## Table of point defects in crystals that contain zirconium: gap between filled and empty levels and maximum atomic spin moment

The table lists the gap between filled and empty levels and maximum atomic spin moment of 8 point defects in crystals that contain zirconium. All values were calculated with PBEsol in GPAW 26.7.0.

| crystal | crystal structure | defect | gap between filled and empty levels (eV) | max. spin moment of an atom (μB) |
|---|---|---|---|---|
| ZrMnO3 | R3c | Mn vacancy, cell of 39 atoms | 0.39 | 4.2 |
| Zr2HfSnS2O6 | Fmm2 | Cu-doped, cell of 24 atoms | 0.24 | 0.5 |
| ZrHfO4 | P-4m2 | Zr vacancy, +1% biaxial strain in the (001) plane, cell of 23 atoms | 0.11 | 0.4 |
| Cs2ZrI6 | Fm-3m | 25% Ba | 0.00 | 0.3 |
| ZrPI | – | Zr-on-I antisite, sheet, cell of 36 atoms | 0.08 | 0.3 |
| ZrO2 | P4_2/nmc | N-doped, cell of 24 atoms | 0.17 | 0.2 |
| Zr2HfTiO8 | I-4 | Sb-doped, cell of 48 atoms | 0.06 | 0.2 |
| ZrHfGe2O8 | I-4 | P-doped, cell of 24 atoms | 0.00 | 0.1 |

The maximum atomic spin moment and the gap between filled and empty levels tend to rise together. A larger maximum atomic spin moment is mostly found with a larger gap between filled and empty levels. Against this tendency, the gap between filled and empty levels of Cs2ZrI6 with 25% Ba (0.00 eV) is smaller than that of N-doped ZrO2 (0.17 eV), although Cs2ZrI6 with 25% Ba has a larger maximum atomic spin moment (0.3 μB against 0.2 μB).